For 10 crystals of space group Pnma, the volume per atom, net spin moment per atom and formation energy below were computed with PBE+U using VASP. The mean atomic mass follows directly from the formula.

| crystal | volume per atom (Å³) | net moment per atom (μB) | mean atomic mass (u) | formation energy (eV/atom) |
|---|---|---|---|---|
| MgCoSiO4 | 10.7 | 0.0 | 25.0 | −2.67 |
| LiCrAsO4 | 11.6 | 0.0 | 28.3 | −2.01 |
| MnCoSiO4 | 11.3 | 0.0 | 29.4 | −2.34 |
| KTiNiO4 | 12.7 | 0.0 | 30.0 | −2.27 |
| VWO5 | 16.8 | 0.1 | 45.0 | −2.26 |
| LuCrO3 | 10.9 | 0.0 | 55.0 | −3.25 |
| MnBiO3 | 12.5 | 0.8 | 62.4 | −1.81 |
| GdLuO3 | 13.9 | 1.4 | 76.0 | −3.95 |
| Ba2EuInP3 | 30.7 | 1.0 | 90.6 | −0.96 |
| GdAu2Sn4 | 25.2 | 1.1 | 146.6 | −0.31 |

The net spin moment per atom mostly rises with the mean atomic mass: a higher mean atomic mass tends to come with a larger net spin moment per atom. Compare LuCrO3 and VWO5: the mean atomic mass is 55.0 u against 45.0 u, so higher for LuCrO3, but the net spin moment per atom of LuCrO3, 0.0 μB, is smaller than the 0.1 μB of VWO5.